## A table of crystals of space group Fd-3m and their band gaps

This table collects 9 crystals of space group Fd-3m together with their band gaps. The values come from calculations with HSE06, run in the unnamed code. Before these calculations, the crystal structures had been relaxed with a different method, r2SCAN. Unlike the other columns, the mean atomic mass is not calculated from the crystal structure but from the formula alone.

```
crystal  band gap (eV)  mean atomic mass (u)
TaAgO3            2.49                  67.4
Ta2C              0.00                 124.6
TiO2              4.94                  26.6
TaW               0.00                 182.4
GeO2              5.00                  34.9
Y2Ti2O7           4.49                  35.0
WMo               0.00                 139.9
VAgO3             1.95                  41.4
Ti2C              0.00                  35.9
```

There is a tendency here: a larger band gap usually goes along with a lower mean atomic mass. Here is one case that does not fit: the band gap is 2.49 eV for TaAgO3 and 0.00 eV for Ti2C, while the mean atomic mass is 67.4 u for TaAgO3 and 35.9 u for Ti2C, so TaAgO3 has the higher mean atomic mass of the two. On average, the band gap is 3.77 eV for the 5 crystals that contain oxygen and 0.00 eV for the remaining ones.